**Calculated values: band gap and energy above the bulk of sheets that contain iodine**

Here are band gap and energy above the bulk of 11 sheets that contain iodine. Every number comes from a PBE+D3(BJ) calculation in VASP 6.6.1.

| crystal | form | band gap (eV) | energy above the bulk (J/m²) |
|---|---|---|---|
| PtPI | 2 layers | 0.0 | 0.808 |
| MoPI | single layer | 0.0 | 1.197 |
| AlPd5I2 | single layer | 0.0 | 0.583 |
| BiIO | 3 layers | 1.6 | 0.312 |
| Hg3AsSe4I | single layer | 1.8 | 0.381 |
| AlCuI4 | 3 layers | 0.5 | 0.264 |
| HfIN | 3 layers | 0.9 | 0.367 |
| PdPtAsI | 2 layers | 0.0 | 0.786 |
| CuI | 3 layers | 1.7 | 0.337 |
| MgI2 | 2 layers | 3.6 | 0.222 |
| CaNiPI | single layer | 0.0 | 0.391 |

Of all entries, MoPI has the highest energy above the bulk, at 1.197 J/m². MgI2 has the lowest, at 0.222 J/m². In most cases, the crystal with the higher energy above the bulk has the smaller band gap. Hg3AsSe4I goes against this: its energy above the bulk is higher than that of AlCuI4 (0.381 J/m² against 0.264 J/m²), yet its band gap is larger (1.8 eV against 0.5 eV). Splitting the table, the 3 crystals that contain phosphorus average 0.799 J/m² in energy above the bulk, against 0.407 J/m² for all others.